Calculations with PBEsol in GPAW 26.7.0 gave the density of states near the Fermi level and maximum atomic spin moment of 9 point defects in crystals that contain gold, which are collected in the table below.

| crystal | crystal structure | defect | DOS within 0.4 eV of the Fermi level (states/eV per atom) | max. spin moment of an atom (μB) |
|---|---|---|---|---|
| MnAuSb | half-Heusler | 25% Co | 0.763 | 3.968 |
| MnAuSn | half-Heusler | Au vacancy, cell of 23 atoms | 0.363 | 3.840 |
| MnAu | CsCl type | Mn vacancy, cell of 31 atoms | 0.593 | 3.788 |
| Li2GaAu | F-43m | Mn-doped, cell of 32 atoms | 0.333 | 3.422 |
| Co3Au | Cu3Au type | Au-on-Co antisite, cell of 32 atoms | 1.091 | 1.708 |
| Au | fcc | 3.7% Co | 0.358 | 1.671 |
| In2CoAu2 | P3m1 | far pair of Cu dopants, cell of 30 atoms | 0.779 | 0.984 |
| NiAuO2 | P-4m2 | 25% Cl | 0.640 | 0.586 |
| TiAu2 | I4/mmm | Nb-doped, cell of 27 atoms | 0.713 | 0.276 |

Of the crystals in the table, MnAuSb with 25% Co had the largest maximum atomic spin moment, at 3.968 μB, and Nb-doped TiAu2 the smallest, at 0.276 μB. No clear relation between the density of states near the Fermi level and the maximum atomic spin moment was apparent in this table. The 3 crystals that contain manganese had a mean maximum atomic spin moment of 3.865 μB, compared with 1.441 μB for the others.